## Table of maximum atomic spin moments for crystals that contain copper

The maximum atomic spin moments reported here for 7 crystals that contain copper are calculated values. I obtained them with SCAN, as implemented in GPAW, and list them in the table. For the geometries, I used structures relaxed beforehand with a different method, PBE. The mean atomic mass column requires no calculation, as it is determined by the formula of each crystal.

| crystal | max. spin moment of an atom (μB) | mean atomic mass (u) |
|---|---|---|
| CuF2 (P2_1/c) | 0.814 | 34 |
| AlCoCu (P3m1) | 1.564 | 50 |
| InCoCu (P3m1) | 1.589 | 79 |
| AlCoCu (half-Heusler) | 1.643 | 50 |
| AlInCo2Cu2 (P3m1) | 1.743 | 64 |
| MnAl4Cu (I422) | 1.828 | 38 |
| Mn3Al6NiCu2 (P2/m) | 2.732 | 43 |

The maximum atomic spin moment and the mean atomic mass show no consistent relation across these crystals. In this set, the maximum atomic spin moment is largest for Mn3Al6NiCu2 and smallest for CuF2, at 2.732 μB and 0.814 μB respectively. A similar maximum atomic spin moment does not imply a similar mean atomic mass here. The maximum atomic spin moment of AlCoCu (P3m1) is 1.564 μB and that of InCoCu is 1.589 μB, but their mean atomic masses are 50 u and 79 u.